Here we look at 7 germanium-doped crystals. For each one, the maximum gap near the Fermi level and distance to the site's neighbours were computed with LDA, using CP2K, and the results are collected in the table.

\begin{tabular}{lrrrr}
\hline
crystal & crystal structure & defect & max. gap near the Fermi level (eV) & mean distance to neighbours (Å) \\
\hline
Sc2AlGaN4 & I-4 & Ge-doped, cell of 32 atoms & 2.71 & 1.86 \\
SnSe2O6 & Pa-3 & Ge-doped, cell of 36 atoms & 3.36 & 1.87 \\
SiS2 & CdI2 type & Ge-doped, cell of 27 atoms & 1.05 & 2.36 \\
Al2AsP & P3m1 & Ge-doped, cell of 32 atoms & 1.38 & 2.43 \\
Al2BAsP2 & I-4m2 & Ge-doped, cell of 30 atoms & 0.58 & 2.47 \\
Al5InSb6 & Pm & Ge-doped, cell of 24 atoms & 0.93 & 2.47 \\
GaSe & R3m & Ge-doped, cell of 28 atoms & 0.37 & 2.51 \\
\hline
\end{tabular}

In this table, distance to the site's neighbours and maximum gap near the Fermi level tend to pull against each other, with a larger distance to the site's neighbours in most cases pairing with a smaller maximum gap near the Fermi level. Not every pair follows this rule. Ge-doped SnSe2O6 has a larger distance to the site's neighbours than Ge-doped Sc2AlGaN4 (1.87 Å against 1.86 Å), yet its maximum gap near the Fermi level is larger: 3.36 eV against 2.71 eV. For distance to the site's neighbours, the table runs from 1.86 Å for Ge-doped Sc2AlGaN4 up to 2.51 Å for Ge-doped GaSe.